Calculations with SevenNet-0+D3(BJ) in SevenNet 0.13.0 gave the mean nearest-neighbour distance and surface energy of 11 films that contain nitrogen shown in the table.

```
crystal         crystal structure    film  mean nearest-neighbour distance (Å)  surface energy (J/m²)
ScAl5N6(010)                 C2/m   4.4 Å                                 2.02                   4.16
Si3N4(0001)                P6_3/m   4.4 Å                                 1.68                   3.08
ZnSiN2(11-20)                R-3m   4.2 Å                                 1.89                   2.63
AlN(10-10)               wurtzite  10.8 Å                                 1.84                   2.55
ScAl3N4(11-20)               P3m1   8.0 Å                                 1.87                   2.04
Sc4InN5(010)                 Immm   6.8 Å                                 2.22                   1.55
MgSnN2(11-20)                P3m1   5.2 Å                                 2.02                   1.53
MgSiN2(11-20)                P3m1   6.2 Å                                 1.77                   1.42
YScN2(110)                 P4/mmm   9.4 Å                                 2.24                   1.38
GaAlN2(110)                P4/mmm   4.1 Å                                 2.03                   1.37
Si2CN4(010)                P2_1/m   5.5 Å                                 1.49                   1.01
```

Across the listed crystals, surface energy and mean nearest-neighbour distance vary without a clear connection. Among the crystals listed, surface energy is highest for ScAl5N6(010) and lowest for Si2CN4(010), with 4.16 J/m² and 1.01 J/m² respectively.